The data cover 11 crystals of three elements. Their quasiparticle mass enhancement and maximum lasting d-shell moment were computed in w2dynamics at the PBEsol+DMFT level. These calculations start from structures relaxed with r2SCAN. DMFT describes the paramagnet at 600 K.

\begin{tabular}{lrrr}
\hline
crystal & structure & mass enhancement & max. lasting moment of a d shell (μB) \\
\hline
NbCo2Ir & Heusler & 2.701 & 1.01 \\
Sr2MoO4 & I4/mmm & 2.048 & 0.87 \\
TiBiO3 & R-3c & 1.641 & 0.31 \\
NaTi2O4 & spinel & 1.446 & 0.21 \\
Co2SiGe & P2\_1 & 1.319 & 0.10 \\
CaNi2Ge2 & I4/mmm & 1.219 & 0.07 \\
Ga4FeIr3 & Im-3m & 1.202 & 0.21 \\
Ti2TaSi2 & P4/mbm & 1.088 & 0.08 \\
Mo3PC2 & R32 & 1.079 & 0.08 \\
Ta4NiPt & I422 & 1.028 & 0.04 \\
Hf2TiC3 & I4/mmm & 1.017 & 0.04 \\
\hline
\end{tabular}

As a rule, a larger quasiparticle mass enhancement comes with a larger maximum lasting d-shell moment. The trend is clear but not strict. Against the trend, the maximum lasting d-shell moment of Co2SiGe is smaller than that of Ga4FeIr3, at 0.10 μB against 0.21 μB. This holds although the quasiparticle mass enhancement of Co2SiGe is larger, at 1.319 against 1.202.